Crystals that contain nickel: calculated mean nearest-neighbour distance, Young's modulus and Debye temperature

The values in the table below are the mean nearest-neighbour distance, Young's modulus and Debye temperature of 12 crystals that contain nickel, calculated with MACE-MPA-0 using MACE 0.3.16.

```
crystal             mean nearest-neighbour distance (Å)  Young's modulus (GPa)  elastic Debye temperature (K)
Al3NiCuRu3 (Amm2)                                  2.55                    244                          485.4
FeCo2Ni2 (C2/m)                                    2.48                    228                          473.9
NiSb (NiAs type)                                   2.61                    146                          331.1
Ni6PtSn (P4/mmm)                                   2.59                    218                          394.6
MnFeCoNi (P2/m)                                    2.50                    228                          485.7
Fe3Ni4Ir2 (Fmm2)                                   2.54                    246                          406.9
V6NiSi (Pm-3)                                      2.39                    196                          487.5
Ga2CoNi (P4mm)                                     2.51                    145                          360.6
Al5Ni (P4/mmm)                                     2.66                     91                          416.4
NiCu2Sn (Pm)                                       2.62                    118                          305.1
NiCu5Sn2 (Pmm2)                                    2.63                    107                          289.8
Co4Ni5Mo3 (P4/mmm)                                 2.52                    235                          447.9
```

- The Debye temperature and the mean nearest-neighbour distance broadly run against each other here, so that a higher Debye temperature usually comes with a smaller mean nearest-neighbour distance.
- An example that does not follow the pattern is Al3NiCuRu3, whose Debye temperature of 485.4 K exceeds the 360.6 K of Ga2CoNi, while the mean nearest-neighbour distance of Al3NiCuRu3 (2.55 Å) is larger than that of Ga2CoNi (2.51 Å).
- The largest mean nearest-neighbour distance belongs to Al5Ni and the smallest mean nearest-neighbour distance belongs to V6NiSi, with values of 2.66 Å and 2.39 Å.